### The mean nearest-neighbour distance, lattice parameter c and density of crystals of space group P4/mmm that contain tellurium

The table below lists the mean nearest-neighbour distance, lattice parameter c and density of 9 crystals of space group P4/mmm that contain tellurium, calculated with optB88-vdW in CP2K 2026.2. Not all of these crystals are necessarily accessible in practice. The calculations do not address this, and some exist only on paper.

<table>
<tr><th>crystal</th><th>mean nearest-neighbour distance (Å)</th><th>c (Å)</th><th>density (g/cm³)</th></tr>
<tr><td>CaPbTe2</td><td>3.252</td><td>6.50</td><td>6.0</td></tr>
<tr><td>ZnPbTeS</td><td>2.921</td><td>6.36</td><td>6.6</td></tr>
<tr><td>SnPbTeS</td><td>3.142</td><td>6.28</td><td>6.4</td></tr>
<tr><td>Sn2TeS</td><td>3.126</td><td>6.26</td><td>5.4</td></tr>
<tr><td>PtPbTeSe</td><td>2.935</td><td>6.06</td><td>9.7</td></tr>
<tr><td>HgPtTeSe</td><td>2.853</td><td>5.80</td><td>10.6</td></tr>
<tr><td>CdPtTeSe</td><td>2.835</td><td>5.78</td><td>9.2</td></tr>
<tr><td>Mg2TeS</td><td>2.828</td><td>5.66</td><td>3.8</td></tr>
<tr><td>ZnPtTeSe</td><td>2.764</td><td>5.53</td><td>9.1</td></tr>
</table>

The lattice parameter c and the mean nearest-neighbour distance tend to rise together: where the lattice parameter c is larger, the mean nearest-neighbour distance is mostly larger too. The trend does not hold for ZnPbTeS and Sn2TeS. Although the lattice parameter c of ZnPbTeS is larger, at 6.36 Å compared with 6.26 Å, its mean nearest-neighbour distance is smaller: 2.921 Å against 3.126 Å. The lattice parameter c rises steadily along the series ZnPtTeSe 5.53 Å, CdPtTeSe 5.78 Å, HgPtTeSe 5.80 Å, in which one element descends its group of the periodic table.